For 8 point defects in crystals that contain lanthanum, the maximum atomic spin moment, defect formation energy and maximum gap near the Fermi level were calculated with PBEsol using the unnamed plane-wave code, and the results are collected in the following table.

| crystal | crystal structure | defect | max. spin moment of an atom (μB) | defect formation energy (eV) | max. gap near the Fermi level (eV) |
|---|---|---|---|---|---|
| LaCl3 | P6_3/m | La vacancy, cell of 23 atoms | 0.298 | 12.899 | 3.662 |
| La2LuYO6 | Pm | La vacancy (site 1 of 2), cell of 29 atoms | 0.450 | 12.035 | 3.640 |
| LaGaO3 | Imma | La vacancy, cell of 29 atoms | 0.403 | 12.775 | 3.440 |
| LaTaSi2O8 | I-4m2 | La vacancy, cell of 47 atoms | 0.175 | 14.255 | 3.318 |
| La5YO9 | Cm | Li interstitial, cell of 31 atoms | 0.035 | 1.843 | 3.196 |
| Ba2LaNbO6 | I4/m | Ba-on-La antisite, cell of 40 atoms | 0.135 | 4.580 | 3.155 |
| LiLa2FeO6 | R-3 | Fe-on-La antisite, cell of 40 atoms | 3.828 | 8.074 | 0.415 |
| LaFeBi2O6 | R3 | O vacancy (4-fold site), cell of 29 atoms | 3.467 | 3.456 | 0.362 |

The two ends of the range in defect formation energy are marked by the La vacancy in LaTaSi2O8, with 14.255 eV, and by the Li interstitial in La5YO9, with 1.843 eV. On the whole, the maximum gap near the Fermi level follows the defect formation energy, with crystals of higher defect formation energy mostly showing a larger maximum gap near the Fermi level. The trend does not hold for every pair. For the La vacancy in LaTaSi2O8 the defect formation energy is 14.255 eV, higher than the 12.035 eV of the La vacancy in La2LuYO6, but the maximum gap near the Fermi level of the La vacancy in LaTaSi2O8 is 3.318 eV, which is smaller than the 3.640 eV found for the La vacancy in La2LuYO6. Defect energies are stated for neutral defects, with atoms exchanged with the pure elements.